This table brings together 20 point defects in crystals that contain titanium and their change in volume per atom and distance to the site's neighbours. The numbers come from PET-MAD-S 1.6 calculations run in UPET 0.3.1.

\begin{tabular}{lrrrr}
\hline
crystal & crystal structure & defect & change in volume (\%) & mean distance to neighbours (Å) \\
\hline
Ti4AlN5 & R-3m & 20\% O & 0.372 & 2.20 \\
Ti4O5 & I4/m & 6.25\% Cd & 2.318 & 2.23 \\
TiNbN2 & P3m1 & 25\% C & 2.675 & 2.02 \\
Ti3GeC2 & P6\_3/mmc & 8.33\% B & 0.707 & 2.19 \\
TiSi2 & Cmcm & 12.5\% Ge & 1.653 & 2.60 \\
TiTaNb4N6 & P3m1 & 5.56\% C & 0.577 & 2.20 \\
Ti3MoSi8 & Imm2 & Mg-doped, cell of 60 atoms & 0.684 & 2.69 \\
Ti & hcp & Hf-doped, cell of 36 atoms & 0.876 & 2.96 \\
Ti4CN3 & Pmmm & 8.33\% Cl & 3.517 & 2.37 \\
Ti8C5 & R-3m & B-doped, cell of 26 atoms & 1.218 & 2.22 \\
TiMoC & P3m1 & N-doped, cell of 27 atoms & -0.413 & 2.11 \\
ZrHfTiN3 & P3m1 & 8.33\% P & 4.780 & 2.43 \\
Ti4TeS3 & P-6m2 & 6.25\% W & 1.259 & 2.46 \\
Ti2SiGe & Pmmm & 25\% Ga & 0.619 & 2.81 \\
ZrTiSi2 & P2\_1/m & 12.5\% Ta & -1.286 & 2.69 \\
HfTi2N3 & P-3m1 & Nb-doped, cell of 24 atoms & -1.001 & 2.24 \\
HfTi7Si8 & Pm & 6.25\% Al & 0.763 & 2.64 \\
Ti5Al2C3 & R-3m & 11.1\% N & -0.678 & 2.12 \\
Hf2Ti4C3N3 & C2 & B-doped, cell of 36 atoms & 0.903 & 2.23 \\
Ti2Nb3N5 & P-6m2 & 25\% Hf & 2.044 & 2.26 \\
\hline
\end{tabular}

Sorting by distance to the site's neighbours leaves the change in volume per atom scattered without a clear pattern. The distance to the site's neighbours of ZrHfTiN3 with 8.33% P, 2.43 Å, is very close to that of Ti4TeS3 with 6.25% W, 2.46 Å. Their change in volume per atom is not: 4.780 % for ZrHfTiN3 with 8.33% P and 1.259 % for Ti4TeS3 with 6.25% W.